# Calculated density of states near the Fermi level and lattice parameter a for crystals with the hcp structure

Using SIESTA with vdW-DF-cx, the density of states near the Fermi level and lattice parameter a were calculated for 11 crystals with the hcp structure. The table below shows what came out.

| crystal | DOS within 0.2 eV of the Fermi level (states/eV per atom) | a (Å) |
|---|---|---|
| In | 0.5 | 3.357 |
| Au | 0.3 | 2.908 |
| Cd | 0.2 | 2.950 |
| Os | 0.6 | 2.736 |
| Ru | 0.8 | 2.702 |
| Ag | 0.3 | 2.895 |
| Ti | 1.1 | 2.910 |
| Zn | 0.2 | 2.636 |
| Cu | 0.3 | 2.532 |
| Tl | 0.4 | 3.523 |
| Hf | 0.8 | 3.165 |

Among these crystals, the lattice parameter a is largest for Tl, where it reaches 3.523 Å. It is smallest for Cu, at 2.532 Å. If we compare the density of states near the Fermi level with the lattice parameter a, no clear pattern appears. Knowing one of them here does not tell us much about the other.